For 9 crystals of space group Pmmm that contain silicon, the lattice parameters a were calculated with PBEsol, using Quantum ESPRESSO, and are given in the following table. No calculation enters the mean atomic mass, which is given by the formula of each crystal.

| crystal | mean atomic mass (u) | a (Å) |
|---|---|---|
| TiNbV2Si4 | 44.37 | 3.41 |
| Zr2SiGeO8 | 34.26 | 3.02 |
| ZrTi2PdSi4 | 50.71 | 3.79 |
| Ti2V2PdSi3 | 48.54 | 3.40 |
| Ti2SiSnO8 | 30.88 | 2.93 |
| Co3PtSi8 | 49.71 | 3.79 |
| ZrSi3O8 | 25.29 | 2.81 |
| SrSiGePbO6 | 49.15 | 3.77 |
| HfSi2SnO8 | 40.11 | 2.95 |

Crystals with a larger lattice parameter a tend to have a higher mean atomic mass as well. Of TiNbV2Si4 and Ti2V2PdSi3, it is TiNbV2Si4 that has the larger lattice parameter a (3.41 Å, against 3.40 Å for Ti2V2PdSi3). Its mean atomic mass, however, is lower: 44.37 u against 48.54 u. Averaged over the 5 crystals that contain oxygen, the lattice parameter a is 3.10 Å, compared with 3.60 Å for the others. Whether each of these crystals can be synthesized is not decided by such calculations, and some are known only as computed structures.